Computed values of band gaps for crystals that contain selenium

Calculations with r2SCAN+D3(BJ) in VASP yield the band gaps of 12 crystals that contain selenium, which the table collects. Relaxation of the crystal structures had been done with PBE before the present calculations. The mean atomic mass is not a result of the calculations but follows directly from the formula.

| crystal | band gap (eV) | mean atomic mass (u) |
|---|---|---|
| MgCd4Se5 (R3m) | 1.208 | 87 |
| CdHgSeS (P3m1) | 0.174 | 106 |
| Zn2InCuSe4 (I-42m) | 0.577 | 78 |
| AlBiSe3 (R3c) | 1.239 | 95 |
| Zn2InAgSe4 (I-42m) | 0.835 | 84 |
| AlInSe3 (R3c) | 0.551 | 76 |
| Rb5AuSe3 (P-62m) | 0.932 | 96 |
| Ga4Te2SeS (Pm) | 1.115 | 81 |
| ZnAg2SiSe4 (C2) | 0.159 | 78 |
| In2SeS2 (C2) | 0.310 | 75 |
| CdHg4Se5 (I-4m2) | 0.000 | 131 |
| Al4Te2SeS (Pm) | 1.782 | 59 |

- With 1.782 eV, Al4Te2SeS has the largest band gap of all, while the band gap of CdHg4Se5, 0.000 eV, is the smallest in the table.
- Between band gap and mean atomic mass, the values in the table reveal no clear connection.
- The mean band gap is 1.191 eV for the 3 crystals that contain aluminium and 0.590 eV for the others.